## Maximum shift of a host atom and outward shift of the neighbours for a set of point defects in crystals that contain molybdenum

The table below lists the maximum shift of a host atom and outward shift of the neighbours of 8 point defects in crystals that contain molybdenum, calculated with r2SCAN+D3(BJ) in the unnamed code.

```
crystal,crystal structure,defect,max. shift of a host atom (Å),mean outward shift of neighbours (Å)
W3MoS8,P-6m2,"S vacancy (site 2 of 4), cell of 47 atoms",0.050,-0.05
MoSeS,P-6m2,"S vacancy, cell of 23 atoms",0.058,-0.02
W3MoSi8,P2/m,"W vacancy (site 2 of 2), cell of 23 atoms",0.081,-0.06
TaMoSeS3,P3m1,"Mo vacancy, cell of 23 atoms",0.083,0.07
ReMo3TeS7,P3m1,"S vacancy (site 5 of 7), cell of 35 atoms",0.121,-0.02
W2Mo2Se3S5,P3m1,"W vacancy (next to 6 S), cell of 35 atoms",0.315,0.03
W2Mo3Se7S3,Cm,"W vacancy (next to 2 S and 4 Se), cell of 29 atoms",0.466,0.04
TaWMo2S8,Imm2,"Mo vacancy, cell of 23 atoms",0.604,0.08
```

The outward shift of the neighbours ranges from -0.06 Å for the W vacancy in W3MoSi8 to 0.08 Å for the Mo vacancy in TaWMo2S8. Crystals with a larger maximum shift of a host atom tend to have a larger outward shift of the neighbours as well. Not every pair fits. Take the W vacancy in W2Mo2Se3S5 (maximum shift of a host atom 0.315 Å, outward shift of the neighbours 0.03 Å) and the Mo vacancy in TaMoSeS3 (maximum shift of a host atom 0.083 Å, outward shift of the neighbours 0.07 Å): the W vacancy in W2Mo2Se3S5 has the larger maximum shift of a host atom, yet its outward shift of the neighbours is smaller.